The minimum direct gaps of crystals of 5 elements

None of the numbers in this table were measured. They are the minimum direct gaps of 10 crystals of 5 elements, computed with PBE in VASP 6.6.1. The mean atomic mass was not computed in the calculations but derived from the formula.

| crystal | minimum direct gap (eV) | mean atomic mass (u) |
|---|---|---|
| ZrSi2Ge2SnN8 (Pm) | 1.86 | 37.39 |
| SrCaTiSnO6 (I-4) | 2.85 | 39.03 |
| NbVZnCdO7 (P1) | 2.84 | 39.42 |
| Zn4SiGeSn2O12 (R3) | 1.47 | 39.58 |
| RbSrLaTeO6 (F-43m) | 3.12 | 53.56 |
| Rb4Si2GeCS2 (Cm) | 1.12 | 54.68 |
| BaZrSnPbO6 (P4mm) | 2.50 | 65.05 |
| CuAg2TeS3I (Cm) | 0.73 | 78.75 |
| Zn4Cd2SnPbTe8 (Pm) | 1.32 | 114.57 |
| Ba4Zn2Bi2AsP (Cm) | 0.40 | 120.39 |

The largest minimum direct gap belongs to RbSrLaTeO6 (3.12 eV), while Ba4Zn2Bi2AsP has the smallest (0.40 eV). Crystals with a higher mean atomic mass tend to have a smaller minimum direct gap.

One exception is RbSrLaTeO6. Its mean atomic mass of 53.56 u is higher than the 37.39 u of ZrSi2Ge2SnN8, but its minimum direct gap, at 3.12 eV, is larger than that of ZrSi2Ge2SnN8, at 1.86 eV. The crystals NbVZnCdO7 and Zn4SiGeSn2O12 have nearly the same mean atomic mass, 39.42 u and 39.58 u, yet their minimum direct gap differs clearly: 2.84 eV against 1.47 eV. On average, the minimum direct gap is 2.56 eV for the 5 crystals that contain oxygen and 1.09 eV for the remaining ones.